# Table of density and volume per atom for crystals that contain zirconium

This table gives the density and volume per atom of 15 crystals that contain zirconium. The values are results of calculations with PET-MAD-S 1.6 in UPET.

| crystal | structure | density (g/cm³) | volume per atom (Å³) |
|---|---|---|---|
| ZrTiSe4 | R-3m | 5.97 | 21.092 |
| LuZrNbAl | Pmm2 | 7.64 | 20.988 |
| ZrPtGe | P-43m | 9.63 | 20.635 |
| Zr2Ta3NbSn2 | Pm | 11.12 | 19.710 |
| Zr4Si3Ge | P2/m | 5.77 | 18.786 |
| Zr2NbV2Re | C2/m | 8.77 | 17.785 |
| ZrPt3Si2Ge2 | Pm | 10.73 | 16.978 |
| ZrTiSi3Ge | C2 | 5.19 | 15.779 |
| ZrTiSi4 | Pmmn | 4.51 | 15.440 |
| Zr3N2 | R-3c | 6.92 | 14.480 |
| ZrSnPb2O6 | P4/mmm | 8.56 | 13.972 |
| Zr3Si2GeN8 | Pm | 4.43 | 13.774 |
| ZrTaC2 | Pmm2 | 9.85 | 12.479 |
| ZrHf2TiN4 | C2/m | 10.14 | 11.300 |
| ZrTiNbN3 | P3m1 | 7.01 | 10.824 |

In this table, the volume per atom and the density show no clear relation. The density of a crystal follows from two quantities. One is the mean atomic mass, the other the volume per atom. Their quotient, in u per Å³, times 1.6605 gives g/cm³. A similar volume per atom does not imply a similar density. For ZrSnPb2O6 the values are 13.972 Å³ and 8.56 g/cm³. For Zr3Si2GeN8 they are 13.774 Å³ and 4.43 g/cm³.